The table lists work function and density of states near the Fermi level for 6 films that contain iron. All values are calculated with r2SCAN+rVV10 in VASP 6.6.1. Structures were relaxed beforehand with r2SCAN.

| crystal | crystal structure | film | work function (eV) | DOS within 0.2 eV of the Fermi level (states/eV per atom) |
|---|---|---|---|---|
| Zr2Fe(101) | I4/mcm | 10.4 Å | 3.9 | 1.1 |
| LiFeO2(001) | I4_1/amd | 6.1 Å | 4.5 | 0.2 |
| FeSi(110) | CsCl type | 9.7 Å | 5.0 | 0.4 |
| TiFe(110) | CsCl type | 16.5 Å | 4.6 | 0.5 |
| FePdTe2(11-20) | P-3m1 | 8.0 Å | 4.9 | 0.7 |
| FeSi2(110) | fluorite | 9.4 Å | 4.9 | 0.7 |

Here, knowing work function says little about density of states near the Fermi level.